### Computed effective electron mass and elastic constant C12 of crystals that contain selenium

Below are effective electron mass and elastic constant C12 of 6 crystals that contain selenium, calculated with r2SCAN using GPAW. Mean atomic masses come straight from the formulas, not from the calculations. Not every crystal listed is known to be makeable. Calculations of this kind cannot decide that, and some exist only on paper.

| crystal | electron mass (mₑ) | mean atomic mass (u) | C12 (GPa) |
|---|---|---|---|
| Na2Se (Pn-3m) | 0.330 | 41.65 | 15.3 |
| CsKMgSe2 (P-4m2) | 0.318 | 70.85 | 23.2 |
| NaAlSe2 (I-42d) | 0.242 | 51.98 | 25.0 |
| LiGa3As2Se2 (P-4m2) | 0.114 | 65.49 | 17.3 |
| Cd3TeSeS (P3m1) | 0.102 | 95.98 | 38.5 |
| Zn2Hg2SeS3 (P3m1) | 0.090 | 88.39 | 45.6 |

Zn2Hg2SeS3 and Na2Se mark the two ends of the range in elastic constant C12, with 45.6 GPa and 15.3 GPa. On the whole, elastic constant C12 runs against effective electron mass: where the effective electron mass is larger, the elastic constant C12 tends to be lower. CsKMgSe2 and LiGa3As2Se2 go against this: CsKMgSe2 has the larger effective electron mass of the two (0.318 mₑ against 0.114 mₑ), yet its elastic constant C12 is higher, 23.2 GPa against 17.3 GPa.